**Calculated maximum shift of a host atom and defect formation energy of point defects in crystals that contain lead**

Each row of the table below is one of 10 point defects in crystals that contain lead. The columns give the maximum shift of a host atom and defect formation energy, which we calculated with SevenNet-0 in SevenNet 0.13.0.

| crystal | crystal structure | defect | max. shift of a host atom (Å) | defect formation energy (eV) |
|---|---|---|---|---|
| BaZr2PbO6 | Pmm2 | O vacancy (6-fold site), cell of 29 atoms | 0.65 | 5.539 |
| PbTe | rock salt | Pb-on-Te antisite, cell of 32 atoms | 0.01 | 2.187 |
| PbClF | Pmmn | Cl vacancy, −2% biaxial strain in the (100) plane, cell of 23 atoms | 0.12 | 1.982 |
| Pb3SeS2 | I4/mmm | Pb vacancy (next to 2 S and 4 Se), cell of 29 atoms | 0.15 | 1.365 |
| Na4AuPd3Pb4 | C222 | Na vacancy, cell of 23 atoms | 0.51 | 0.659 |
| PbSe | rock salt | Pb-on-Se antisite, cell of 32 atoms | 0.07 | 0.646 |
| PbF2 | Pnma | F vacancy (4-fold site), cell of 23 atoms | 0.21 | 0.454 |
| CdPbSeS | R3m | O interstitial, cell of 29 atoms | 0.56 | −0.706 |
| PbS | rock salt | F interstitial, cell of 33 atoms | 0.37 | −2.292 |
| Al2SnPbO6 | R3 | Al-on-Pb antisite, cell of 40 atoms | 0.51 | −2.763 |

In this set of crystals, the defect formation energy told us little about the maximum shift of a host atom. We saw no clear pattern between them. The largest maximum shift of a host atom in the table belonged to the O vacancy in BaZr2PbO6, with 0.65 Å, and the smallest to the Pb-on-Te antisite in PbTe, with 0.01 Å.